Crystals that contain fluorine: elastic constant C11, shear modulus and density

The table lists the elastic constant C11, shear modulus and density of 14 crystals that contain fluorine. All values were calculated with PET-MAD-S 1.6 in UPET.

<table>
<tr><th>crystal</th><th>C11 (GPa)</th><th>shear modulus (GPa)</th><th>density (g/cm³)</th></tr>
<tr><td>SrPbF4 (R-3m)</td><td>115</td><td>30</td><td>6.110</td></tr>
<tr><td>BaHF (half-Heusler)</td><td>70</td><td>25</td><td>4.335</td></tr>
<tr><td>BaSrF4 (P4/mmm)</td><td>106</td><td>32</td><td>4.639</td></tr>
<tr><td>CsRbMg2F6 (P4/mmm)</td><td>122</td><td>45</td><td>4.494</td></tr>
<tr><td>Rb2CdPbF6 (P4/mmm)</td><td>108</td><td>18</td><td>5.104</td></tr>
<tr><td>K2PdF4 (P4/mmm)</td><td>50</td><td>13</td><td>3.418</td></tr>
<tr><td>ScH2F (P4/mmm)</td><td>116</td><td>27</td><td>1.794</td></tr>
<tr><td>Cs2NaBiF6 (P4/mmm)</td><td>111</td><td>22</td><td>5.152</td></tr>
<tr><td>ZnCdPF (P-6m2)</td><td>115</td><td>29</td><td>5.114</td></tr>
<tr><td>Y2ClF (R3m)</td><td>97</td><td>26</td><td>4.054</td></tr>
<tr><td>In2SnF6 (Fm-3m)</td><td>36</td><td>8</td><td>4.728</td></tr>
<tr><td>Rb2NaBiF6 (P4/mmm)</td><td>121</td><td>19</td><td>4.554</td></tr>
<tr><td>RbMg2TlF6 (P4/mmm)</td><td>128</td><td>46</td><td>5.595</td></tr>
<tr><td>BaGaAgF6 (P312)</td><td>78</td><td>10</td><td>4.657</td></tr>
</table>

In the table, the shear modulus ranges from 8 GPa for In2SnF6 to 46 GPa for RbMg2TlF6. So RbMg2TlF6 has the highest shear modulus and In2SnF6 the lowest shear modulus. There is a trend in the table. Crystals with a higher shear modulus tend to have a higher elastic constant C11. BaSrF4 does not fit the trend when compared with Rb2NaBiF6. It has the higher shear modulus of the two (32 GPa and 19 GPa). However, its elastic constant C11 is lower (106 GPa and 121 GPa).